**Computed minimum direct gap and effective hole mass of crystals of space group Imm2**

In this experiment 7 crystals of space group Imm2 were calculated with r2SCAN in VASP, and their minimum direct gap and effective hole mass are set out below. Geometries were taken from a prior relaxation with PBEsol. The mean atomic mass is not a calculated result. It follows directly from the chemical formula.

| crystal | mean atomic mass (u) | minimum direct gap (eV) | hole mass (mₑ) |
|---|---|---|---|
| Al3AsP2 | 36.3 | 1.907 | 0.3 |
| AlGaInP3 | 50.7 | 1.886 | 0.3 |
| Sc2AlGaN4 | 30.3 | 1.168 | 0.4 |
| Ga3SbAsP | 72.8 | 0.691 | 0.1 |
| SiGe9 | 68.2 | 0.678 | 0.1 |
| Cd2HgSe2S | 102.6 | 0.584 | 0.2 |
| In3SbP2 | 88.0 | 0.386 | 0.1 |

On the whole, the mean atomic mass is lower where the minimum direct gap is larger. Al3AsP2 and Sc2AlGaN4 do not fit the pattern. With 1.907 eV, Al3AsP2 has a larger minimum direct gap than Sc2AlGaN4 with 1.168 eV, yet the mean atomic mass of Al3AsP2 (36.3 u) is higher than that of Sc2AlGaN4 (30.3 u). Calculations such as these leave open whether all of the crystals can be produced. Some exist only on paper.